Computed maximum zone-centre phonon frequency without LO shift, mean nearest-neighbour distance and minimum optical phonon frequency of crystals of space group Cmmm

Listed here are 11 crystals of space group Cmmm together with their maximum zone-centre phonon frequency without LO shift, mean nearest-neighbour distance and minimum optical phonon frequency, each obtained from a PET-OMat-S calculation in UPET 0.3.1.

```
crystal    max. phonon at Γ, no LO shift (cm⁻¹)  mean nearest-neighbour distance (Å)  min. optical phonon at Γ (cm⁻¹)
CoMoSi4                                     404                                 2.52                           -160.7
Nb2Cr3WN6                                   602                                 2.10                           -141.5
Fe4Co5Pt                                    285                                 2.43                            -97.3
ZrSnSe4                                     222                                 2.67                            -46.3
TiAl2                                       346                                 2.73                            212.9
NiAg7                                       185                                 2.85                             52.5
NbBrN                                       772                                 2.26                           -228.6
CuIr                                        231                                 2.60                            -68.6
Cu3Ir                                       244                                 2.51                            -72.6
NbSi                                        384                                 2.60                            -90.9
TiNbAl6                                     373                                 2.70                            149.7
```

- As a rule, though with exceptions, a crystal whose mean nearest-neighbour distance is larger also has a higher minimum optical phonon frequency.
- Among the crystals that break the pattern are CoMoSi4 and Fe4Co5Pt, where a larger mean nearest-neighbour distance for CoMoSi4 (2.52 Å against 2.43 Å) goes with a lower minimum optical phonon frequency (-160.7 cm⁻¹ against -97.3 cm⁻¹).
- At 212.9 cm⁻¹, the minimum optical phonon frequency of TiAl2 is the highest listed, whereas that of NbBrN, at -228.6 cm⁻¹, is the lowest.

Some frequencies in the table are listed with a negative sign. These are imaginary frequencies, and their presence means that the structure is not stable as given.